# Crystals of space group R-3c, computed elastic constant C33, bulk modulus and lattice parameter a

This table holds elastic constant C33, bulk modulus and lattice parameter a for 6 crystals of space group R-3c, all calculated in SIESTA at the PBE level.

| crystal | C33 (GPa) | bulk modulus (GPa) | a (Å) |
|---|---|---|---|
| Al2S3 | 176.73 | 96 | 6.106 |
| CuBiO3 | 84.80 | 94 | 5.671 |
| LiWO3 | 244.79 | 142 | 5.239 |
| LiOsO3 | 219.29 | 175 | 5.161 |
| AlF3 | 168.65 | 35 | 5.042 |
| GaF3 | 121.63 | 45 | 5.021 |

At the top of the elastic constant C33 range is LiWO3 with 244.79 GPa. At the bottom is CuBiO3 with 84.80 GPa. Crystals with a higher elastic constant C33 mostly have a higher bulk modulus as well. AlF3 and CuBiO3 go against this tendency. AlF3 has the higher elastic constant C33 (168.65 GPa against 84.80 GPa), yet its bulk modulus is lower: 35 GPa against 94 GPa.